### Bulk modulus, mean nearest-neighbour distance and shear modulus for crystals that contain gold

Below are 6 crystals that contain gold with their bulk modulus, mean nearest-neighbour distance and shear modulus. Each value was computed in SIESTA at the PW91 level.

| crystal | structure | bulk modulus (GPa) | mean nearest-neighbour distance (Å) | shear modulus (GPa) |
|---|---|---|---|---|
| Ag3Au | Cu3Au type | 98 | 2.9465 | 27.55 |
| MgAu | CsCl type | 99 | 2.8505 | 41.41 |
| AgAu | P4/mmm | 110 | 2.9186 | 27.28 |
| AgAu3 | Cu3Au type | 118 | 2.9530 | 23.05 |
| Ti3Au | Cu3Au type | 133 | 2.8805 | 25.42 |
| TiAu | CsCl type | 133 | 2.8313 | 23.25 |

The shear modulus spans from 23.05 GPa for AgAu3 to 41.41 GPa for MgAu. A higher shear modulus usually goes with a lower bulk modulus in this table. The trend fails for Ti3Au against AgAu3. Shear modulus: 25.42 GPa and 23.05 GPa. Bulk modulus: 133 GPa and 118 GPa. The bulk modulus of Ti3Au is higher despite the higher shear modulus.